Collected below are the net spin moment per atom and formation energy of 10 crystals that contain boron, obtained from PBE+U calculations carried out with VASP. The column for mean atomic mass stands apart from the others, being derived from the formula rather than calculated.

| crystal | structure | mean atomic mass (u) | net moment per atom (μB) | formation energy (eV/atom) |
|---|---|---|---|---|
| Gd4Fe3B6 | R-3m | 66.26 | 1.99 | -0.350 |
| EuPt2B | P6_222 | 138.23 | 1.76 | -0.722 |
| GdNi2B2 | C2/c | 59.25 | 1.44 | -0.516 |
| Gd2Fe15Pt2B3 | R-3m | 71.58 | 0.74 | -0.138 |
| YFe3B4O12 | R32 | 24.58 | 0.25 | -2.587 |
| NiB2O4F | P3_2 | 20.41 | 0.19 | -2.207 |
| Sr2NiB2O6 | P2_1/c | 31.96 | 0.18 | -2.805 |
| CaCoB3O7 | Cmme | 20.29 | 0.00 | -2.694 |
| KFeBO3 | P2_12_12_1 | 25.62 | 0.00 | -2.253 |
| CaNi2B2O6 | I-42m | 25.01 | 0.00 | -2.374 |

- Broadly speaking, formation energy and net spin moment per atom move together: the crystals whose formation energy is higher mostly show a larger net spin moment per atom.
- A comparison of Gd2Fe15Pt2B3 with EuPt2B runs the other way. With -0.138 eV/atom against -0.722 eV/atom, the formation energy of Gd2Fe15Pt2B3 is higher, while its net spin moment per atom, 0.74 μB against 1.76 μB, is smaller.
- Splitting the table, one finds a mean formation energy of -2.487 eV/atom among the 6 crystals that contain oxygen and of -0.431 eV/atom among the others.